### A table of mean nearest-neighbour distance, formation energy and effective electron mass for crystals that contain sulfur

We calculated the mean nearest-neighbour distance, formation energy and effective electron mass of 9 crystals that contain sulfur with LDA, using CP2K 2026.2, and collected the results in the table. Not all of these crystals may be possible to make, and calculations of this kind cannot decide that. Some exist only on paper.

```json
[
  {"crystal": "GaAg2BS4 (I-4)", "mean nearest-neighbour distance (Å)": 2.106, "formation energy (eV/atom)": -0.51, "electron mass (mₑ)": 0.19},
  {"crystal": "Zn5Se2S3 (Cm)", "mean nearest-neighbour distance (Å)": 2.322, "formation energy (eV/atom)": -0.83, "electron mass (mₑ)": 0.14},
  {"crystal": "MgHgS2 (P-4m2)", "mean nearest-neighbour distance (Å)": 2.463, "formation energy (eV/atom)": -0.84, "electron mass (mₑ)": 0.13},
  {"crystal": "Al4Te2SeS (P3)", "mean nearest-neighbour distance (Å)": 2.484, "formation energy (eV/atom)": -0.56, "electron mass (mₑ)": 0.52},
  {"crystal": "Mg3Cd3Se2S4 (P3m1)", "mean nearest-neighbour distance (Å)": 2.496, "formation energy (eV/atom)": -0.97, "electron mass (mₑ)": 0.15},
  {"crystal": "Zn6Te4SeS (P-4m2)", "mean nearest-neighbour distance (Å)": 2.502, "formation energy (eV/atom)": -0.52, "electron mass (mₑ)": 0.09},
  {"crystal": "Mg4Te2SeS (Pm)", "mean nearest-neighbour distance (Å)": 2.560, "formation energy (eV/atom)": -1.03, "electron mass (mₑ)": 0.18},
  {"crystal": "Mg3Hg2Te3S2 (Cm)", "mean nearest-neighbour distance (Å)": 2.595, "formation energy (eV/atom)": -0.66, "electron mass (mₑ)": 0.10},
  {"crystal": "Mg3Se2S (P-3m1)", "mean nearest-neighbour distance (Å)": 2.666, "formation energy (eV/atom)": -1.31, "electron mass (mₑ)": 0.29}
]
```

Sorting by effective electron mass does not sort the crystals by formation energy in any clear way, so the two seem unrelated in this table. Al4Te2SeS has the largest effective electron mass, 0.52 mₑ, and Zn6Te4SeS the smallest, 0.09 mₑ.